Below are the shear modulus, mean nearest-neighbour distance and elastic constant C13 of 12 crystals that contain cadmium. Each value was computed with Stillinger-Weber in LAMMPS 22 Jul 2025.

\begin{tabular}{lrrr}
\hline
crystal & shear modulus (GPa) & mean nearest-neighbour distance (Å) & C13 (GPa) \\
\hline
Cd4Hg4Te7Se (P3m1) & 17.90 & 2.7459 & 29 \\
Cd4Te3Se (P-4m2) & 21.96 & 2.7446 & 34 \\
Zn2Cd3Te3S2 (R3m) & 23.99 & 2.5607 & 40 \\
Cd8Te4SeS3 (P3m1) & 25.71 & 2.6114 & 30 \\
Zn5CdSe6 (P3m1) & 28.72 & 2.4623 & 39 \\
ZnCdSe2 (P-4m2) & 29.46 & 2.5090 & 41 \\
Zn3Cd5Se7S (R3m) & 31.16 & 2.5164 & 33 \\
Zn3Cd2Se4S (R3m) & 32.46 & 2.4563 & 38 \\
Cd3Se2S (I-4m2) & 34.25 & 2.5789 & 37 \\
Zn2Cd3SeS4 (R3m) & 37.55 & 2.4479 & 43 \\
ZnCd6S7 (I-4m2) & 38.15 & 2.4899 & 41 \\
Cd7Se2S5 (I-4m2) & 38.22 & 2.5447 & 38 \\
\hline
\end{tabular}

Of the crystals listed, Zn2Cd3SeS4 has the highest elastic constant C13, 43 GPa, and Cd4Hg4Te7Se has the lowest, 29 GPa. With some exceptions, the crystals with higher elastic constants C13 are those with smaller mean nearest-neighbour distances.

The tendency does not hold for ZnCdSe2 and Zn3Cd2Se4S. The elastic constant C13 of ZnCdSe2, 41 GPa, is higher than that of Zn3Cd2Se4S, 38 GPa, but its mean nearest-neighbour distance, 2.5090 Å, is larger than the 2.4563 Å of Zn3Cd2Se4S. The 7 crystals that contain zinc have a mean elastic constant C13 of 39 GPa. For the others the mean is 34 GPa.